## Calculated ionisation energy and electron affinity of films with (010) faces

This table covers 9 films with (010) faces. The ionisation energy and electron affinity shown for each were computed with PBEsol+D3, and the runs were done in SIESTA. Structure relaxation had been done separately, with PBEsol.

<table>
<tr><th>crystal</th><th>crystal structure</th><th>film</th><th>ionisation energy (eV)</th><th>electron affinity (eV)</th></tr>
<tr><td>Na2ZnSnO4(010)</td><td>C2/m</td><td>4.7 Å</td><td>3.9</td><td>3.73</td></tr>
<tr><td>NaLiAl2Se4(010)</td><td>C222_1</td><td>9.6 Å</td><td>4.4</td><td>3.27</td></tr>
<tr><td>MgCd3S4(010)</td><td>P2_1/m</td><td>7.6 Å</td><td>5.1</td><td>4.56</td></tr>
<tr><td>Al5As4P(010)</td><td>Cm</td><td>8.0 Å</td><td>5.3</td><td>4.24</td></tr>
<tr><td>Si2GeN4(010)</td><td>P2_1/m</td><td>4.4 Å</td><td>5.9</td><td>5.22</td></tr>
<tr><td>LiC(010)</td><td>Immm</td><td>7.2 Å</td><td>6.1</td><td>3.51</td></tr>
<tr><td>CaPbF4(010)</td><td>P2_1/m</td><td>5.6 Å</td><td>6.2</td><td>1.54</td></tr>
<tr><td>MgZnCd2S4(010)</td><td>Cm</td><td>6.0 Å</td><td>6.2</td><td>3.54</td></tr>
<tr><td>LiInF4(010)</td><td>Pbcn</td><td>5.9 Å</td><td>9.1</td><td>4.59</td></tr>
</table>

In this table, Si2GeN4(010) has the largest electron affinity, at 5.22 eV, and CaPbF4(010) the smallest, at 1.54 eV. In this table there is no clear relation between the ionisation energy and the electron affinity. A similar ionisation energy does not mean a similar electron affinity. For LiC(010) and CaPbF4(010) the ionisation energy is 6.1 eV and 6.2 eV, but the electron affinity is 3.51 eV and 1.54 eV.